**Calculated change in volume per atom and distance to the site's neighbours for bismuth-doped crystals**

The table lists the change in volume per atom and distance to the site's neighbours of 13 bismuth-doped crystals, calculated with SevenNet-0 in SevenNet 0.13.0.

| crystal | crystal structure | defect | change in volume (%) | mean distance to neighbours (Å) |
|---|---|---|---|---|
| CoSi2 | fluorite | Bi-doped, cell of 24 atoms | 4.69 | 2.467 |
| LiMoC2 | R-3m | Bi-doped, cell of 28 atoms | 6.02 | 2.339 |
| Ge2Sn3 | R-3m | Bi-doped, cell of 30 atoms | 2.33 | 2.912 |
| Sr3HfTi2O9 | Cmmm | Bi-doped, cell of 30 atoms | 5.92 | 2.211 |
| ZnS | wurtzite | Bi-doped, cell of 36 atoms | 2.86 | 2.601 |
| Si6Ge5Sn | Cm | Bi-doped, cell of 24 atoms | 3.28 | 2.721 |
| MoSiC2 | R3m | Bi-doped, cell of 28 atoms | 4.83 | 2.351 |
| LiNbO3 | R3c | Bi-doped, cell of 40 atoms | 4.68 | 2.376 |
| Si2GeN4 | Imma | Bi-doped, cell of 28 atoms | 5.34 | 2.209 |
| Ga5As3P2 | R3m | Bi-doped, cell of 40 atoms | 1.40 | 2.693 |
| Ir5Sn7 | I4mm | Bi-doped, cell of 36 atoms | 0.53 | 2.805 |
| Mg8SiGe3 | Pm-3m | Bi-doped, cell of 24 atoms | 2.82 | 2.927 |
| Si3Ge4Pb | Amm2 | Bi-doped, cell of 32 atoms | 0.03 | 2.736 |

As a tendency, the distance to the site's neighbours was smaller for crystals with a larger change in volume per atom. Against this tendency, the distance to the site's neighbours of Bi-doped Mg8SiGe3 (2.927 Å) was larger than that of Bi-doped Si3Ge4Pb (2.736 Å), even though its change in volume per atom was larger (2.82 % against 0.03 %).